Survey of band gaps across crystals that contain germanium

The table below lists the band gaps of 8 crystals that contain germanium, calculated with HSE06 in VASP 6.6.1. All structures were first relaxed using PBE, and the present calculations were performed on these relaxed structures. The mean atomic mass given in the table is not a calculated quantity. It follows directly from the chemical formula.

```
crystal      structure  mean atomic mass (u)  band gap (eV)
MgCdGe2O6           R3                  37.8           3.98
GeO2            C222_1                  34.9           4.98
Si6GeSn5          P3m1                  69.6           0.00
Si2Ge            I-4m2                  42.9           1.17
Zr3SiGe2O12         P2                  35.5           6.17
Sc3AlGe          Pm-3m                  46.9           0.00
ZrSi2GeN4O2         P1                  30.8           4.66
EuGeN2            P3m1                  63.2           0.00
```

In the majority of cases, the crystals of higher mean atomic mass are those of smaller band gap. Zr3SiGe2O12 and ZrSi2GeN4O2 go against this tendency. Zr3SiGe2O12 has the higher mean atomic mass of the two (35.5 u against 30.8 u). Yet its band gap is larger: 6.17 eV against 4.66 eV. The mean band gap is 4.95 eV for the 4 entries that contain oxygen and 0.29 eV for all other entries. Calculations of this type leave open whether all of these crystals can be made. Several of them exist only on paper.